## Crystals that contain silicon: volume per atom and density

Calculations with PBE in the unnamed code gave volume per atom and density for 10 crystals that contain silicon, as tabulated below. Unlike the other columns, mean atomic mass follows from the formula alone. Calculated volumes with PBE usually exceed measured ones slightly. Densities are correspondingly slightly too low.

```
crystal            mean atomic mass (u)  volume per atom (Å³)  density (g/cm³)
SiC5 (P3m1)                       14.69                   7.3              3.3
SiC (CsCl type)                   20.05                   9.2              3.6
VSi2 (Fddd)                       35.70                  12.8              4.6
Si2C3 (P6_3/mmc)                  18.44                  13.6              2.3
TiSi (Amm2)                       37.98                  14.7              4.3
ScSi4O (P6/mmm)                   28.88                  15.5              3.1
ZrTiSi4 (Amm2)                    41.91                  15.6              4.5
MoSi4 (Fmmm)                      41.66                  16.2              4.3
W2Si (P6/mmm)                    131.92                  17.1             12.8
Ba2Ir3Si (P6/mmm)                146.57                  24.5              9.9
```

The largest volume per atom in the table belongs to Ba2Ir3Si at 24.5 Å³, the smallest to SiC5 at 7.3 Å³. Mean atomic mass and volume per atom tend to rise together: where mean atomic mass is higher, volume per atom is usually larger. SiC and Si2C3 run against this tendency. SiC has the higher mean atomic mass, 20.05 u against 18.44 u, yet its volume per atom is smaller: 9.2 Å³ against 13.6 Å³. Of the crystals, 3 contain carbon. Their volume per atom averages 10.0 Å³, against 16.6 Å³ for the remainder.